The table below lists the maximum shift of a host atom and outward shift of the neighbours of 10 point defects in crystals that contain antimony, all calculated with PBE+D3(BJ) in the unnamed code.

```
crystal     crystal structure                                                                                        defect  max. shift of a host atom (Å)  mean outward shift of neighbours (Å)
BiSb3Te5Se                R3m                                             Se-on-Sb antisite (site 2 of 3), cell of 30 atoms                           0.09                                   0.0
BiSbSe3                   R3m  Sb-on-Se antisite (next to 3 Sb), −0.5% biaxial strain in the (0001) plane, cell of 35 atoms                           0.11                                  -0.1
SbAs7                      Pm                                             Sb-on-As antisite (site 5 of 7), cell of 64 atoms                           0.12                                   0.1
InSb3Te6                  R3m                                                    Te vacancy (site 5 of 6), cell of 29 atoms                           0.14                                  -0.1
Sb2Te3                   R-3m                                                                  Sb vacancy, cell of 34 atoms                           0.15                                   0.0
Bi3SbTe6                   Pm                                             Sb-on-Te antisite (site 3 of 6), cell of 30 atoms                           0.16                                  -0.1
Sb4Te3Se3                  Pm                                                    Te vacancy (site 1 of 6), cell of 39 atoms                           0.34                                  -0.1
BiSbTe2Se                  P1                                          Bi vacancy (next to 2 Se and 4 Te), cell of 29 atoms                           0.36                                  -0.1
BiSb2I2Br              Pmn2_1                                                           Bi-on-Br antisite, cell of 36 atoms                           0.61                                  -0.1
Bi2Sb4Te9                  Cm                                                    Te vacancy (site 6 of 9), cell of 29 atoms                           0.61                                  -0.2
```

There is a general tendency for the outward shift of the neighbours to be smaller where the maximum shift of a host atom is larger. Compare the Sb vacancy in Sb2Te3 with the Sb-on-Se antisite in BiSbSe3. Although the Sb vacancy in Sb2Te3 has the larger maximum shift of a host atom (0.15 Å versus 0.11 Å), its outward shift of the neighbours of 0.0 Å is larger than that of the Sb-on-Se antisite in BiSbSe3, which is -0.1 Å.